Computed electron affinity and minimum direct gap of films with (11-20) faces

This table records the calculated electron affinity and minimum direct gap for 11 films with (11-20) faces. All calculations were done with HSE06+D3(BJ) in VASP 6.6.1. The crystal structures had been relaxed beforehand with PBE.

```
crystal             crystal structure    film  electron affinity (eV)  minimum direct gap (eV)
RbKH2(11-20)                     R-3m   4.1 Å                   0.829                      3.3
MgZnO2(11-20)                    P3m1   8.2 Å                   3.176                      3.7
CuCl(11-20)                  wurtzite   7.6 Å                   3.181                      3.1
Na6BiSb(11-20)                  P-6m2  13.6 Å                   3.333                      0.4
ZnCd2S3(11-20)                   P3m1   6.1 Å                   3.656                      2.9
Al2Ga2InAs5(11-20)                R3m   8.2 Å                   3.753                      2.0
Cd2SeS(11-20)                    P3m1   6.4 Å                   3.772                      2.8
GaInSb2(11-20)                   P3m1   6.8 Å                   4.190                      1.5
Ga2SiTe(11-20)                   P3m1   6.2 Å                   4.255                      1.4
Al2GaAsP2(11-20)                 P3m1   5.9 Å                   4.829                      1.1
ZnGeN2(11-20)                     R3m   9.7 Å                   4.871                      1.2
```

MgZnO2(11-20) gave the largest minimum direct gap of all the crystals listed (3.7 eV), and Na6BiSb(11-20) gave the smallest minimum direct gap (0.4 eV). Crystals with a larger electron affinity mostly had a smaller minimum direct gap. The tendency did not hold for GaInSb2(11-20) and Na6BiSb(11-20). Although the electron affinity of GaInSb2(11-20) was larger (4.190 eV, compared with 3.333 eV), its minimum direct gap came out larger (1.5 eV, compared with 0.4 eV). A mean minimum direct gap of 1.5 eV was found for the 4 crystals that contain gallium, and one of 2.5 eV for all others.